### Computed maximum shift of a host atom, maximum gap near the Fermi level and defect formation energy across point defects in crystals that contain arsenic

For 15 point defects in crystals that contain arsenic I computed the maximum shift of a host atom, maximum gap near the Fermi level and defect formation energy with r2SCAN in VASP 6.6.1, and the results are collected in the table below.

```
crystal       crystal structure                                              defect  max. shift of a host atom (Å)  max. gap near the Fermi level (eV)  defect formation energy (eV)
KSnAs                    P6_3mc                    O interstitial, cell of 25 atoms                          0.335                                0.66                        -2.688
BAs                           –           As-on-B antisite, sheet, cell of 32 atoms                          0.638                                1.37                        -0.321
AlGaIn2AsP3                Amm2                  P-on-As antisite, cell of 32 atoms                          0.059                                1.21                        -0.145
Al4Sb2AsP                    Pm                  As-on-P antisite, cell of 32 atoms                          0.066                                0.87                         0.023
Al5InAs6                     Cm                   Li interstitial, cell of 25 atoms                          0.099                                1.75                         0.592
B6AsP5                       Cm    As-on-P antisite (site 5 of 5), cell of 36 atoms                          0.077                                1.34                         0.881
Al3In2Sb3As2                 Cm  As-on-In antisite (next to 4 Sb), cell of 30 atoms                          0.158                                0.76                         1.448
Tl3AsSe3                    R3m                        Tl vacancy, cell of 27 atoms                          0.255                                1.15                         1.556
CdAs2                    I4_122                 Cd-on-As antisite, cell of 24 atoms                          0.346                                0.44                         2.376
Al4GaSb2As3                Imm2                   Al interstitial, cell of 31 atoms                          0.258                                0.39                         3.022
Al2AsP                     P3m1    P-on-Al antisite (site 3 of 6), cell of 48 atoms                          0.059                                0.29                         3.061
B2AsP                     P-4m2                         B vacancy, cell of 31 atoms                          0.095                                0.65                         3.397
Al4InAs2P3                  R3m                   Al interstitial, cell of 31 atoms                          0.580                                0.60                         3.468
Ga5As3P2                   Imm2                         P vacancy, cell of 29 atoms                          0.584                                0.40                         3.816
AlGaAsP                    Pmm2                  Al-on-P antisite, cell of 32 atoms                          0.212                                0.62                         3.851
```

Of all the entries, the Al-on-P antisite in AlGaAsP shows the highest defect formation energy (3.851 eV) and the O interstitial in KSnAs the lowest (-2.688 eV). There is a general tendency for the defect formation energy to be lower where the maximum gap near the Fermi level is larger, with some exceptions.

This does not hold for the As-on-P antisite in B6AsP5 and the O interstitial in KSnAs: the maximum gap near the Fermi level of the As-on-P antisite in B6AsP5 is larger (1.34 eV compared with 0.66 eV), but its defect formation energy is higher, 0.881 eV against -2.688 eV. The same happens with the Al-on-P antisite in AlGaAsP and the Al interstitial in Al4GaSb2As3, where the Al-on-P antisite in AlGaAsP has a larger maximum gap near the Fermi level of 0.62 eV against 0.39 eV for the Al interstitial in Al4GaSb2As3 and still ends up with a higher defect formation energy, 3.851 eV as opposed to 3.022 eV. For the O interstitial in KSnAs and the B vacancy in B2AsP the maximum gap near the Fermi level is practically the same (0.66 eV and 0.65 eV), whereas the defect formation energy comes out at -2.688 eV and 3.397 eV respectively. For all of these, the defects are neutral and the energies are referenced to atoms exchanged with the pure elements.